**Lattice parameter c, volume per atom and Fermi velocity in crystals with the hcp structure**

I calculated the lattice parameter c, volume per atom and Fermi velocity of 9 crystals with the hcp structure with WC in SIESTA, and the table below lists the results.

| crystal | c (Å) | volume per atom (Å³) | mean Fermi velocity (×10⁵ m/s) |
|---|---|---|---|
| Al | 4.6723 | 16.277 | 14.99 |
| In | 5.3323 | 25.966 | 13.90 |
| Cd | 5.3685 | 20.516 | 13.52 |
| Pb | 5.7696 | 30.646 | 11.90 |
| Li | 5.0142 | 20.298 | 7.99 |
| Fe | 3.8545 | 9.890 | 3.70 |
| La | 5.9881 | 34.964 | 3.44 |
| Ti | 4.5904 | 16.802 | 2.77 |
| Sc | 5.0909 | 23.616 | 2.48 |

The lattice parameter c and the Fermi velocity appear unrelated here. I note that Li and Sc share nearly the same lattice parameter c (5.0142 Å, 5.0909 Å) but differ clearly in Fermi velocity (7.99 ×10⁵ m/s, 2.48 ×10⁵ m/s).